For 9 crystals that contain zinc, the density and mean nearest-neighbour distance were calculated with MACE-MPA-0 in MACE, and the results are collected below. The mean atomic mass listed here follows from the formula and is not an outcome of the calculations.

| crystal | mean atomic mass (u) | density (g/cm³) | mean nearest-neighbour distance (Å) |
|---|---|---|---|
| Zn2GaNiSb2 (P-4m2) | 83.8 | 6.87 | 2.63 |
| Zn3P2O8 (P2_1/c) | 29.7 | 3.81 | 1.65 |
| Zn2Pb3SeS4 (R3m) | 96.0 | 6.15 | 2.55 |
| ZnCl2 (rutile) | 45.4 | 3.29 | 2.40 |
| TiZn2 (P6_3/mmc) | 59.5 | 6.54 | 2.63 |
| Zn3CdSe4 (Pm) | 78.1 | 5.13 | 2.51 |
| Ca5ZnO6 (P2/m) | 30.1 | 3.72 | 2.35 |
| Zn5CdO6 (Cm) | 44.6 | 5.66 | 2.02 |
| Mg3ZnO4 (P-6m2) | 25.3 | 3.69 | 2.02 |

At 6.87 g/cm³, the density of Zn2GaNiSb2 is the highest in the table. At the other end stands ZnCl2, whose density of 3.29 g/cm³ is the lowest. The density and the mean atomic mass largely go together: a higher density usually comes with a higher mean atomic mass. One exception is Zn3P2O8, which has a higher density than ZnCl2 (3.81 g/cm³ against 3.29 g/cm³) but a lower mean atomic mass (29.7 u against 45.4 u). Comparing ZnCl2 with Zn3P2O8, the heavier atoms of ZnCl2 would by themselves raise its density, but they occupy more room, 22.924 Å³ per atom against 12.934 Å³. As density is the mean atomic mass over the volume per atom, this difference in volume is what makes ZnCl2 the less dense of the two.